This entry holds the surface energy and mean nearest-neighbour distance of 11 films with (100) faces, as calculated with PET-OMAD-S in UPET.

| crystal | crystal structure | film | surface energy (J/m²) | mean nearest-neighbour distance (Å) |
|---|---|---|---|---|
| Cd2Pb3Te5(100) | C2/m | 6.4 Å | 0.468 | 2.8861 |
| SrGa4(100) | I4/mmm | 4.4 Å | 0.699 | 2.7435 |
| SrSnP(100) | P4/nmm | 6.5 Å | 0.716 | 2.6150 |
| Cd3Hg2Se5(100) | I-4m2 | 4.3 Å | 0.233 | 2.5644 |
| Ti2SeS(100) | Imm2 | 5.0 Å | 1.422 | 2.4350 |
| PdPtAs4(100) | P-1 | 8.4 Å | 1.177 | 2.4235 |
| Bi2SeO2(100) | I4/mmm | 5.8 Å | 0.886 | 2.3857 |
| Ga2AsP(100) | Pmn2_1 | 7.9 Å | 0.671 | 2.3502 |
| Al2AsP(100) | Pmn2_1 | 3.9 Å | 0.740 | 2.3344 |
| Co2NiSi6(100) | Immm | 5.7 Å | 1.876 | 2.2784 |
| Ti3VCN(100) | Imm2 | 6.1 Å | 2.186 | 1.9973 |

The surface energy is highest for Ti3VCN(100), with 2.186 J/m², and lowest for Cd3Hg2Se5(100), with 0.233 J/m². There is a tendency for the mean nearest-neighbour distance to go down as the surface energy goes up, with some exceptions. Compare Ti2SeS(100) and Ga2AsP(100): surface energy 1.422 J/m² and 0.671 J/m², mean nearest-neighbour distance 2.4350 Å and 2.3502 Å. Here the crystal with the higher surface energy has the larger mean nearest-neighbour distance, against the trend.